## Computed densities of states near the Fermi level for a set of crystals of three elements

Listed below are 8 crystals of three elements together with their densities of states near the Fermi level, as calculated with HSE06 in VASP. Before these calculations, all structures were relaxed with r2SCAN. The mean atomic mass is included for reference. It comes from the formula, not from the calculations.

```json
[
  {"crystal": "PtRu2W", "structure": "Amm2", "DOS within 0.2 eV of the Fermi level (states/eV per atom)": 0.441, "mean atomic mass (u)": 145.3},
  {"crystal": "Cu3SbTe4", "structure": "C2/m", "DOS within 0.2 eV of the Fermi level (states/eV per atom)": 0.327, "mean atomic mass (u)": 102.8},
  {"crystal": "InNiSb", "structure": "half-Heusler", "DOS within 0.2 eV of the Fermi level (states/eV per atom)": 0.269, "mean atomic mass (u)": 98.4},
  {"crystal": "NbPb2O4", "structure": "I4/mmm", "DOS within 0.2 eV of the Fermi level (states/eV per atom)": 0.317, "mean atomic mass (u)": 81.6},
  {"crystal": "NiIrSi2", "structure": "Pmm2", "DOS within 0.2 eV of the Fermi level (states/eV per atom)": 0.193, "mean atomic mass (u)": 76.8},
  {"crystal": "Mg2AuN", "structure": "R3m", "DOS within 0.2 eV of the Fermi level (states/eV per atom)": 0.111, "mean atomic mass (u)": 64.9},
  {"crystal": "NiPdSi2", "structure": "Pmm2", "DOS within 0.2 eV of the Fermi level (states/eV per atom)": 0.207, "mean atomic mass (u)": 55.3},
  {"crystal": "Ti4CN3", "structure": "Cmmm", "DOS within 0.2 eV of the Fermi level (states/eV per atom)": 0.246, "mean atomic mass (u)": 30.7}
]
```

There is a general tendency for the density of states near the Fermi level to be higher where the mean atomic mass is higher. One exception is NiIrSi2: its mean atomic mass of 76.8 u is higher than that of Ti4CN3 (30.7 u), but its density of states near the Fermi level, 0.193 states/eV per atom, is lower than the 0.246 states/eV per atom of Ti4CN3. The density of states near the Fermi level is highest for PtRu2W (0.441 states/eV per atom) and lowest for Mg2AuN (0.111 states/eV per atom).